In the following table, 9 crystals of space group P6_3/mmc that contain bromine are compared by their lattice parameter c, mean nearest-neighbour distance and density. These values come from calculations with PBE in VASP.

```
crystal,c (Å),mean nearest-neighbour distance (Å),density (g/cm³)
CsCuBr3,6.41,2.86,4.5
CsCdBr3,6.91,3.05,4.3
CsTiBr3,6.02,2.91,4.2
RbNiBr3,6.31,2.80,4.2
RbVBr3,6.53,2.87,3.9
CsMgBr3,6.61,2.94,3.8
CaHBr,8.78,2.56,3.4
CsCaBr3,7.24,3.12,3.4
NaBr,5.99,2.92,2.6
```

Among these crystals, the lattice parameter c is largest for CaHBr (8.78 Å) and smallest for NaBr (5.99 Å). For this set of crystals, the lattice parameter c does not follow the density in any obvious way. With PBE, the volumes usually come out a little larger than the measured values, so the densities are a little too low.